The table below lists the calculated mean nearest-neighbour distance, work function and surface energy of 11 films with (001) faces. All values were obtained with PBEsol in VASP.

| crystal | crystal structure | film | mean nearest-neighbour distance (Å) | work function (eV) | surface energy (J/m²) |
|---|---|---|---|---|---|
| MnO(001) | rock salt | 13.0 Å | 2.17 | 3.09 | 0.7 |
| NiPdSi2(001) | P2_1 | 4.6 Å | 2.38 | 4.81 | 0.9 |
| Ti3CN2(001) | I4/mmm | 6.4 Å | 2.07 | 2.98 | 1.4 |
| VC(001) | rock salt | 6.2 Å | 2.00 | 4.14 | 1.5 |
| Ti3Sn(001) | Cmcm | 9.4 Å | 2.75 | 4.35 | 1.8 |
| HfC(001) | rock salt | 9.2 Å | 2.25 | 4.07 | 2.0 |
| CoNiSi4(001) | C2/m | 19.3 Å | 2.29 | 5.08 | 2.0 |
| Hf3C2N(001) | I4/mmm | 13.7 Å | 2.22 | 3.28 | 2.0 |
| MnFe2Ni3(001) | P2/m | 6.1 Å | 2.44 | 5.00 | 2.5 |
| TaNi2(001) | I4/mmm | 11.7 Å | 2.55 | 5.16 | 2.7 |
| Ir(001) | fcc | 17.3 Å | 2.68 | 5.68 | 3.4 |

Broadly speaking, mean nearest-neighbour distance and work function increase together in this table. The trend fails for Ti3Sn(001) against CoNiSi4(001): Ti3Sn(001) leads in mean nearest-neighbour distance (2.75 Å against 2.29 Å), but its work function is smaller (4.35 eV against 5.08 eV).